## Net spin moments per atom of crystals that contain sulfur

For this exercise we computed the net spin moments per atom of 10 crystals that contain sulfur with r2SCAN, using VASP, and collected the results in the following table. Before these calculations, all structures were relaxed with a different method, PBE. The mean atomic mass in the table is not a result of the calculations, since it follows directly from the chemical formula.

```
crystal   structure  net moment per atom (μB)  mean atomic mass (u)
ErS       rock salt                      1.21                  99.7
EuS       rock salt                      3.50                  92.0
CrAgWS4        P2/m                      0.21                  67.4
Ba2TiVS6      P-3m1                      0.06                  56.6
ZrCrAgS4       P2/m                      0.43                  54.2
RbFe2S3        Cmcm                      0.83                  48.9
SrMnS3       P6_3mc                      0.60                  47.7
GaFe4S8       F-43m                      0.54                  42.3
V4GeS8        F-43m                      0.31                  41.0
CaMnS3       P6_3mc                      0.60                  38.2
```

If you compare the mean atomic mass with the net spin moment per atom, you will not find a consistent pattern in this table. Of all the crystals here, EuS has the largest net spin moment per atom (3.50 μB), while Ba2TiVS6 has the smallest (0.06 μB).